## The volume per atom, effective hole mass and band gap of crystals that contain caesium

In this example, the unnamed code and r2SCAN were used to calculate the volume per atom, effective hole mass and band gap for 12 crystals that contain caesium, and the results are collected in the table below. Strictly speaking, the mean atomic mass is not a result of these calculations but a value that follows from the formula.

| crystal | structure | volume per atom (Å³) | hole mass (mₑ) | band gap (eV) | mean atomic mass (u) |
|---|---|---|---|---|---|
| Cs3As5O9 | P31m | 22.68 | 1.94 | 3.67 | 54 |
| CsK3Na4Se4 | P-43m | 34.30 | 3.38 | 2.26 | 55 |
| Cs3KNa4Se4 | P-43m | 38.35 | 1.95 | 1.96 | 70 |
| CsLaHf2O6 | Amm2 | 14.37 | 1.39 | 3.90 | 72 |
| CsPbF3 | cubic perovskite | 22.57 | 0.36 | 3.18 | 79 |
| Cs3SrPb2Cl9 | P-3m1 | 36.61 | 0.61 | 3.82 | 81 |
| CsCl | CsCl type | 35.49 | 1.48 | 5.91 | 84 |
| Cs2CuAuO2 | C2/m | 28.16 | 0.58 | 1.35 | 93 |
| Cs2Sn2Br5Cl | Pmc2_1 | 36.72 | 1.35 | 2.84 | 94 |
| Cs3SnPb2Br9 | P-3m1 | 41.09 | 0.14 | 1.52 | 110 |
| Cs2Pb2IBr5 | I4/mmm | 43.33 | 0.17 | 1.90 | 121 |
| Cs3Bi | Fm-3m | 51.39 | 0.78 | 0.80 | 152 |

Among these crystals, CsK3Na4Se4 has the largest effective hole mass (3.38 mₑ). The smallest value, 0.14 mₑ, is found for Cs3SnPb2Br9. Next, compare effective hole mass and mean atomic mass. In this table, a larger effective hole mass usually goes along with a lower mean atomic mass.

Not every pair follows it. Compare Cs2Sn2Br5Cl and CsPbF3: the effective hole mass of Cs2Sn2Br5Cl is 1.35 mₑ, that of CsPbF3 is 0.36 mₑ, but for the mean atomic mass we find 94 u for Cs2Sn2Br5Cl and 79 u for CsPbF3, so the mean atomic mass of Cs2Sn2Br5Cl is higher. Another counterexample comes from Cs3Bi and Cs2CuAuO2. If you look at the effective hole mass, Cs3Bi has the larger value (0.78 mₑ against 0.58 mₑ). Now look at the mean atomic mass. Here Cs3Bi has 152 u and Cs2CuAuO2 has 93 u, so the mean atomic mass of Cs3Bi is higher than that of Cs2CuAuO2.